Calculations with HSE06 in VASP were carried out for 18 crystals of space group Pm. The table gives the resulting band gaps. The geometries were taken from an earlier relaxation carried out with PBE. Mean atomic masses are included for reference. They follow from the formula and are not outputs of the calculations.

| crystal | band gap (eV) | mean atomic mass (u) |
|---|---|---|
| Sc3AlN4 | 2.164 | 27.23 |
| In8As7P | 0.267 | 92.12 |
| GaIn2BN4 | 1.442 | 45.78 |
| Zr2HfTiO8 | 4.595 | 44.73 |
| Al2Ga2Sb3As | 0.814 | 79.20 |
| BaSrZrTiO6 | 3.731 | 46.00 |
| Si7Ge | 0.936 | 33.65 |
| BaTiSnPbO6 | 3.534 | 60.71 |
| Si5SnC6 | 1.760 | 27.60 |
| Al12SbAs9P2 | 1.967 | 49.24 |
| Al4AsP3 | 1.022 | 34.47 |
| Li2SbH2Cl | 1.049 | 28.85 |
| Li2Al2Se3S | 1.981 | 42.10 |
| Al6Sb3As2P | 1.320 | 59.00 |
| Ge3SnTe2SeS | 1.027 | 87.85 |
| Si3Ge3P8 | 0.000 | 39.28 |
| ScIn2BN4 | 1.799 | 42.68 |
| Mg6ZnCd3O10 | 3.285 | 35.42 |

For the crystals listed, the band gap gives no reliable indication of the mean atomic mass. Averaged over the 3 crystals that contain titanium, the band gap is 3.953 eV. For the others, the average is 1.389 eV.